## Minimum optical phonon frequency, elastic constant C13, Poisson's ratio and shear modulus of crystals of space group P-31m that contain oxygen: calculated values

I calculated the minimum optical phonon frequency, elastic constant C13, Poisson's ratio and shear modulus of 13 crystals of space group P-31m that contain oxygen with PBEsol, using VASP 6.6.1, and the values are collected below.

| crystal | min. optical phonon at Γ (cm⁻¹) | C13 (GPa) | Poisson's ratio | shear modulus (GPa) |
|---|---|---|---|---|
| La2MoO6 | -106.65 | 117 | 0.3815 | 41.2 |
| In2MoO6 | 53.35 | 143 | 0.2952 | 93.0 |
| ZrGe2O6 | 173.43 | 153 | 0.2774 | 118.1 |
| SrNi2O6 | 90.46 | 77 | 0.3435 | 38.2 |
| SrSb2O6 | 125.08 | 53 | 0.2911 | 47.7 |
| GaSiO3 | 183.51 | 70 | 0.2863 | 74.5 |
| PbSb2O6 | 75.97 | 60 | 0.3048 | 45.9 |
| CdBi2O6 | 57.10 | 68 | 0.3418 | 36.2 |
| CdAs2O6 | 133.48 | 75 | 0.3067 | 64.3 |
| GeSb2O6 | 56.34 | 64 | 0.3071 | 49.6 |
| SrBi2O6 | 81.73 | 48 | 0.3045 | 35.9 |
| SrPt2O6 | 120.25 | 64 | 0.3371 | 35.8 |
| Al2MoO6 | 255.69 | 162 | 0.2263 | 166.9 |

Of all entries, La2MoO6 shows the highest Poisson's ratio, at 0.3815, while the lowest Poisson's ratio belongs to Al2MoO6, at 0.2263. As a tendency, the crystals whose Poisson's ratio is higher have a lower shear modulus. An exception to this tendency: La2MoO6 has a Poisson's ratio of 0.3815, above the 0.3045 of SrBi2O6, but its shear modulus (41.2 GPa) is higher than that of SrBi2O6 (35.9 GPa). Where the table gives a negative phonon frequency, the frequency is in fact imaginary, which tells me the structure is not stable in this form.